### Calculated values of densities of states near the Fermi level for crystals of space group Fm-3m

Calculations with LDA (VWN) in FLEUR supply the densities of states near the Fermi level of 9 crystals of space group Fm-3m, and the table collects the results. The structures used here were not relaxed with the same method but had been relaxed beforehand with r2SCAN. The column for mean atomic mass stands apart from the rest, because it is determined by the formula rather than obtained from the calculations.

| crystal | DOS within 0.2 eV of the Fermi level (states/eV per atom) | mean atomic mass (u) |
|---|---|---|
| Mg2CdH6 | 0.116 | 18.6 |
| MgCd2TeO6 | 0.024 | 47.3 |
| AlCu3 | 0.268 | 54.4 |
| In2Ni6C | 0.659 | 66.0 |
| InCu7 | 0.240 | 70.0 |
| CuAg7 | 0.292 | 102.3 |
| InAg7 | 0.210 | 108.7 |
| CuPt7 | 1.214 | 178.6 |
| Pt7Sn | 1.125 | 185.5 |

Of all the crystals in the table, CuPt7 has the highest density of states near the Fermi level, at 1.214 states/eV per atom, whereas MgCd2TeO6 has the lowest density of states near the Fermi level, at 0.024 states/eV per atom. A general trend links the two properties, in that a higher mean atomic mass usually comes with a higher density of states near the Fermi level. Compare InAg7 with In2Ni6C: InAg7 has the higher mean atomic mass, 108.7 u against 66.0 u, while its density of states near the Fermi level of 0.210 states/eV per atom is lower than the 0.659 states/eV per atom of In2Ni6C.